Change in volume per atom, maximum gap near the Fermi level and distance to the site's neighbours in a set of point defects in crystals that contain selenium

Here we look at 17 point defects in crystals that contain selenium. Their change in volume per atom, maximum gap near the Fermi level and distance to the site's neighbours were calculated with PBE, using VASP 6.6.1, and are given in the table.

```
crystal       crystal structure                                            defect  change in volume (%)  max. gap near the Fermi level (eV)  mean distance to neighbours (Å)
ZnCd2SeS2                  P3m1                        In-doped, cell of 24 atoms                   3.4                                0.33                            2.678
Mg2SeS                    P-4m2                        Br-doped, cell of 32 atoms                   1.8                                2.52                            2.805
ZnCdSeS                     R3m                        Al-doped, cell of 28 atoms                   1.5                                0.53                            2.380
Mg3Te2Se                 P6_3mc                        In-doped, cell of 36 atoms                   1.4                                1.55                            2.929
KNaSe                      Pnma                                          12.5% Cd                   1.2                                1.35                            3.002
Mg2Se3C2O3                   C2                         F-doped, cell of 30 atoms                   0.7                                1.40                            1.504
Y4MgZnSe8                 F-43m                        As-doped, cell of 28 atoms                   0.1                                0.31                            2.801
ZnSe                   wurtzite  5.56% Al, +2% biaxial strain in the (0001) plane                  -0.1                                1.06                            2.468
Zn2Cd4Te3Se3                 Cm                                          8.33% Al                  -0.3                                0.45                            2.534
PbSe                  rock salt                        As-doped, cell of 32 atoms                  -0.7                                0.25                            3.038
K3SbSe4                     R3c                        As-doped, cell of 32 atoms                  -0.8                                1.54                            2.370
Li3LaSeC                   P3m1                         P-doped, cell of 24 atoms                  -1.1                                1.48                            2.556
Li4PbSe2I2               P4/mmm                        Te-doped, cell of 36 atoms                  -1.2                                0.72                            2.854
Pb5Se4S                    Immm                                           12.5% P                  -2.0                                0.29                            2.951
Ag3SbSe3                    R3c                        Ge-doped, cell of 28 atoms                  -2.1                                0.55                            2.557
Cd5Te4Se                     Cm                         S-doped, cell of 30 atoms                  -2.2                                0.48                            2.613
Pb6Te5Se                   C2/m                        As-doped, cell of 24 atoms                  -2.4                                0.57                            3.054
```

Of all the crystals in the table, As-doped Pb6Te5Se has the largest distance to the site's neighbours (3.054 Å) and F-doped Mg2Se3C2O3 the smallest (1.504 Å). For these crystals, the maximum gap near the Fermi level does not follow the distance to the site's neighbours in any obvious way.